# Crystals of space group P-6: mean nearest-neighbour distance and formation energy

The table below gives mean nearest-neighbour distance and formation energy for 7 crystals of space group P-6, calculated with PBEsol using GPAW 26.7.0.

\begin{tabular}{lrr}
\hline
crystal & mean nearest-neighbour distance (Å) & formation energy (eV/atom) \\
\hline
Ti3Ni3Si2Ge & 2.411 & -0.82 \\
Ru6SiGe2 & 2.406 & -0.08 \\
TaRuC2 & 2.088 & 0.40 \\
Hf3Ru3BiP2 & 2.560 & -0.77 \\
Hf6SiSnB & 2.658 & -0.55 \\
Pd3W3Si2Ge & 2.447 & -0.14 \\
NbVC2 & 2.037 & 0.01 \\
\hline
\end{tabular}

- Of the crystals listed, TaRuC2 has the highest formation energy (0.40 eV/atom) and Ti3Ni3Si2Ge the lowest (−0.82 eV/atom).
- As a rule, the mean nearest-neighbour distance is smaller where the formation energy is higher. This is a tendency, not a strict law.
- Compare Hf6SiSnB with Ti3Ni3Si2Ge. Although Hf6SiSnB has the higher formation energy (−0.55 eV/atom, against −0.82 eV/atom), its mean nearest-neighbour distance of 2.658 Å is larger than the 2.411 Å of Ti3Ni3Si2Ge.